Results for crystals that contain lead: density of states near the Fermi level and formation energy

For 11 crystals that contain lead, density of states near the Fermi level and formation energy were calculated with r2SCAN+rVV10 using VASP 6.6.1. The results are given below. Mean atomic mass is given for reference and is fixed by the formula of each crystal.

```
crystal     structure  DOS within 0.2 eV of the Fermi level (states/eV per atom)  mean atomic mass (u)  formation energy (eV/atom)
GePb5C4           R3m                                                      0.213                 115.7                       1.247
GePb4C3           R3m                                                      0.180                 117.2                       1.205
SiPb3C2          P3m1                                                      0.260                 112.3                       0.574
SiSn2Pb           R3m                                                      0.087                 118.2                       0.235
Si4Ge2PbC3        R3m                                                      0.141                  50.1                       0.122
AgPbSeBr       P4/nmm                                                      0.164                 118.5                      -0.177
AlPbTe3         P-31m                                                      0.606                 123.4                      -0.186
Na2CdPb         F-43m                                                      0.118                  91.4                      -0.218
CdPbTe2         P-6m2                                                      0.265                 143.7                      -0.233
AgPbSBr        P4/nmm                                                      0.144                 106.8                      -0.275
BaPbBi2        P4/mmm                                                      0.605                 190.6                      -0.549
```

Crystals with a higher mean atomic mass tend to have a higher density of states near the Fermi level as well. Compared with SiPb3C2, SiSn2Pb has a higher mean atomic mass (118.2 u against 112.3 u) but a lower density of states near the Fermi level (0.087 states/eV per atom against 0.260 states/eV per atom), contrary to the tendency.